### Table of densities of states near the Fermi level for crystals of space group P3m1

I calculated the densities of states near the Fermi level of 11 crystals of space group P3m1 with LDA, using GPAW, and collected the results in the table below. All structures come from an earlier relaxation with r2SCAN+D3(BJ), and I used them as they were. The column with the mean atomic mass comes from the formulas, not from the calculations.

```
crystal     mean atomic mass (u)  DOS within 0.2 eV of the Fermi level (states/eV per atom)
NbWTe2Se2                  115.0                                                      0.566
HfTaSnSe6                  105.8                                                      0.288
Ta2ReSe4S2                 103.1                                                      0.719
HfWSe2S2                    97.4                                                      0.169
ZrTaSnSe6                   96.1                                                      0.306
TaWMoS6                     72.6                                                      0.268
TaSnS4                      71.3                                                      0.344
TiTaSnS6                    60.0                                                      0.285
InB2PN2                     32.6                                                      0.130
GaB2PN2                     25.1                                                      0.131
AlB2PN2                     17.9                                                      0.125
```

The density of states near the Fermi level ranges from 0.125 states/eV per atom for AlB2PN2 up to 0.719 states/eV per atom for Ta2ReSe4S2. Crystals with a higher mean atomic mass mostly have a higher density of states near the Fermi level as well. HfWSe2S2 has a higher mean atomic mass than TaSnS4 (97.4 u against 71.3 u), yet its density of states near the Fermi level is lower (0.169 states/eV per atom against 0.344 states/eV per atom). Averaged over the 3 crystals that contain boron, the density of states near the Fermi level is 0.129 states/eV per atom. For the rest it is 0.368 states/eV per atom. In the series AlB2PN2 0.125 states/eV per atom, GaB2PN2 0.131 states/eV per atom, InB2PN2 0.130 states/eV per atom, only one element changes, moving down a group of the periodic table, but the density of states near the Fermi level neither rises nor falls all the way.